For 7 crystals that contain phosphorus I computed the bulk modulus, mean nearest-neighbour distance and Poisson's ratio using revPBE+D3(BJ) as implemented in SIESTA. The values are collected below.

\begin{tabular}{lrrrr}
\hline
crystal & structure & bulk modulus (GPa) & mean nearest-neighbour distance (Å) & Poisson's ratio \\
\hline
InP & zinc blende & 67 & 2.55 & 0.3021 \\
In4SbP3 & P-43m & 59 & 2.60 & 0.3067 \\
In4AsP3 & P-43m & 63 & 2.57 & 0.3030 \\
Ga3SbAsP & Imm2 & 70 & 2.47 & 0.2564 \\
In4As3P & P-43m & 59 & 2.60 & 0.3080 \\
In2AsP & P-4m2 & 62 & 2.58 & 0.3040 \\
In3SbAsP & Imm2 & 55 & 2.65 & 0.3091 \\
\hline
\end{tabular}

I see the mean nearest-neighbour distance and the Poisson's ratio rising together in most cases: a crystal with a larger mean nearest-neighbour distance usually has a higher Poisson's ratio. In this set the Poisson's ratio is lowest for Ga3SbAsP (0.2564) and highest for In3SbAsP (0.3091).